# A comparison of band gap, ionisation energy and electron affinity in films that contain zinc

This section looks at 15 films that contain zinc. For each of them, the band gap, ionisation energy and electron affinity were calculated with LDA, using GPAW. The crystal structures used here had been relaxed beforehand with a different method, PBE.

```
crystal            crystal structure    film  band gap (eV)  ionisation energy (eV)  electron affinity (eV)
ZnCdHgTe3(010)                  Imm2   4.6 Å            1.5                    5.48                    3.98
ZnO(10-10)                  wurtzite  11.4 Å            0.9                    6.24                    5.38
MgZnSeS(11-20)                  P3m1  12.1 Å            2.1                    6.24                    4.10
Zn2Hg3Te4Se(010)                  Cm   6.7 Å            1.0                    5.33                    4.37
ZnSe(110)                zinc blende  14.2 Å            1.4                    5.90                    4.52
ZnP2(001)                     P2_1/c  11.2 Å            0.3                    5.35                    5.02
CdZnS2(11-20)                   P3m1   6.0 Å            2.0                    6.35                    4.32
ZnTe(11-20)                 wurtzite   8.7 Å            1.9                    5.61                    3.70
Ca2Zn2SeS3(11-20)               P3m1   6.3 Å            2.2                    5.39                    3.17
ZnSiN2(11-20)                   P3m1   7.7 Å            1.1                    5.54                    4.47
MgZnSe2(10-10)                P6_3mc  10.8 Å            1.3                    6.09                    4.77
ZnS(110)                 zinc blende   9.6 Å            2.1                    6.28                    4.14
ZnBeO2(11-20)                   P3m1   8.9 Å            2.3                    6.34                    3.99
ZnCd2Te3(11-20)                 P3m1   6.9 Å            1.5                    5.51                    4.05
MgZnO2(10-10)                   R-3m   3.5 Å            1.4                    5.97                    4.59
```

As a rough trend, the band gap is smaller for crystals whose electron affinity is larger. An exception is ZnS(110): its electron affinity is larger than that of ZnCdHgTe3(010) (4.14 eV against 3.98 eV), yet its band gap is larger (2.1 eV against 1.5 eV). A further exception is MgZnO2(10-10). Its electron affinity is larger than that of Zn2Hg3Te4Se(010) (4.59 eV compared with 4.37 eV), yet its band gap (1.4 eV) is larger than that of Zn2Hg3Te4Se(010) (1.0 eV). For the crystals that contain sulfur, 4 in total, the mean band gap is 2.1 eV. For the rest it is 1.3 eV.